### Computed distance to the site's neighbours and change in volume per atom of point defects in crystals that contain aluminium

For 7 point defects in crystals that contain aluminium, the distance to the site's neighbours and change in volume per atom given below were computed with VASP at the r2SCAN+D4 level.

| crystal | crystal structure | defect | mean distance to neighbours (Å) | change in volume (%) |
|---|---|---|---|---|
| AlCu3Ag4 | Pmm2 | 25% Cd | 2.8371 | 2.41 |
| Al2GaInN4 | Pm | 25% C | 2.0400 | 3.83 |
| Al2PN | R3m | Si-doped, cell of 28 atoms | 2.3707 | 4.45 |
| Al5GaN6 | P31m | 16.7% C | 1.9819 | 3.15 |
| GaAlN2 | I-42d | Zn-doped, cell of 32 atoms | 1.9943 | 0.86 |
| Al2SeS | P-6m2 | Sb-doped, −2.25% biaxial strain in the (0001) plane, cell of 32 atoms | 2.6622 | 1.92 |
| AlGaO3 | C2/m | 25% Zn | 1.9003 | 2.46 |

Among the crystals considered, Si-doped Al2PN has the largest change in volume per atom (4.45 %), while Zn-doped GaAlN2 has the smallest (0.86 %). The distance to the site's neighbours and the change in volume per atom do not appear to be correlated in any systematic way for these crystals.